Density and mean nearest-neighbour distance of crystals that contain arsenic

Using MACE-MPA-0+D3(BJ) in MACE, the density and mean nearest-neighbour distance were calculated for 10 crystals that contain arsenic, and the results are tabulated below. Mean atomic masses are taken from the formulae, not from the calculations.

| crystal | structure | density (g/cm³) | mean atomic mass (u) | mean nearest-neighbour distance (Å) |
|---|---|---|---|---|
| As2S3 | C2/m | 3.751 | 49 | 2.388 |
| Al2GaAs2P | Imm2 | 3.848 | 51 | 2.391 |
| Al4Sb2AsP | Cm | 3.844 | 57 | 2.451 |
| Ga3AsP2 | Imm2 | 4.546 | 58 | 2.372 |
| Al3In3As2P4 | Cm | 4.084 | 58 | 2.423 |
| Ga2AsP | P3m1 | 4.710 | 61 | 2.391 |
| Al2Ga3InAs6 | Cm | 4.825 | 69 | 2.464 |
| Ga2InAs2P | Imm2 | 5.049 | 73 | 2.456 |
| In2AsP | Ama2 | 5.120 | 84 | 2.576 |
| In5SbAs4 | I-4m2 | 5.528 | 100 | 2.675 |

The mean nearest-neighbour distance of In5SbAs4 is the largest in the table, at 2.675 Å, and that of Ga3AsP2 the smallest, at 2.372 Å. Where the mean atomic mass is higher, the mean nearest-neighbour distance is mostly larger too. Ga3AsP2 and Al2GaAs2P run against this: Ga3AsP2 has the higher mean atomic mass (58 u against 51 u), yet its mean nearest-neighbour distance is smaller, 2.372 Å against 2.391 Å.